**Calculated maximum zone-centre phonon frequencies without LO shift for crystals of two elements**

The 10 crystals of two elements in this table are compared by maximum zone-centre phonon frequencies without LO shift. The calculations used PBEsol and were run in VASP. The mean atomic mass is not a calculated result. It follows directly from the chemical formula.

| crystal | mean atomic mass (u) | max. phonon at Γ, no LO shift (cm⁻¹) |
|---|---|---|
| In2O3 (R-3c) | 55.53 | 588.92 |
| Si5Ge (P2/m) | 35.51 | 502.14 |
| BaS2 (Immm) | 67.15 | 470.28 |
| TiMo2 (cubic Laves) | 79.92 | 373.41 |
| LuCl3 (P6_3/m) | 70.33 | 277.44 |
| TiNi (P4/mmm) | 53.28 | 214.77 |
| AgMo (WC type) | 101.91 | 201.73 |
| ZrAu2 (I4/mmm) | 161.72 | 190.94 |
| ReW (CsCl type) | 185.03 | 91.14 |
| RbBr (CsCl type) | 82.69 | 75.22 |

With some exceptions, the crystals with higher mean atomic masses are those with lower maximum zone-centre phonon frequencies without LO shift. BaS2 and TiNi run against this tendency. Although the mean atomic mass of BaS2 is higher, 67.15 u as against 53.28 u, its maximum zone-centre phonon frequency without LO shift (470.28 cm⁻¹) is higher than that of TiNi (214.77 cm⁻¹). In2O3 has the highest maximum zone-centre phonon frequency without LO shift in the table (588.92 cm⁻¹). The lowest maximum zone-centre phonon frequency without LO shift is found for RbBr (75.22 cm⁻¹).